For 11 point defects in crystals that contain silicon, the table shows the maximum gap near the Fermi level, change in volume per atom and distance to the site's neighbours. These were obtained from PBE calculations in GPAW.

```
crystal,crystal structure,defect,max. gap near the Fermi level (eV),change in volume (%),mean distance to neighbours (Å)
Si3Ge2,C2/m,"Mg-doped, cell of 30 atoms",0.30,2.00,2.58
Si3C5,P-43m,"B-doped, cell of 32 atoms",1.37,-2.56,1.73
SiSnC2,I-42d,"Pb-doped, cell of 32 atoms",1.33,0.80,2.26
HfSiO4,F-43m,"In-doped, cell of 24 atoms",4.21,8.15,2.01
GeSiC2,P-4m2,"Bi-doped, cell of 32 atoms",1.42,2.81,2.20
Si5Ge3,Cm,8.33% Bi,0.27,1.94,2.69
SiGe,zinc blende,3.7% As,0.38,0.21,2.47
ZnSiO3,R32,"Sb-doped, cell of 40 atoms",1.40,4.02,2.12
Zr2SiGeO8,I-4,"Hf-doped, cell of 48 atoms",3.99,-0.09,2.22
TiSiO4,I-4,"Ag-doped, cell of 24 atoms",2.40,-5.78,1.97
Si6Ge5Sn,Cm,"O-doped, cell of 24 atoms",0.26,-0.81,2.52
```

As a tendency, the distance to the site's neighbours is smaller in crystals whose maximum gap near the Fermi level is larger. This does not hold for every pair. The tendency fails for Hf-doped Zr2SiGeO8 and B-doped Si3C5. Of the two, Hf-doped Zr2SiGeO8 has the larger maximum gap near the Fermi level, with 3.99 eV against 1.37 eV. But the distance to the site's neighbours of Hf-doped Zr2SiGeO8 is larger: 2.22 Å against 1.73 Å.

The 4 crystals that contain oxygen have a mean maximum gap near the Fermi level of 3.00 eV. For the others, the mean is 0.76 eV. The maximum gap near the Fermi level ranges from 0.26 eV for O-doped Si6Ge5Sn to 4.21 eV for In-doped HfSiO4.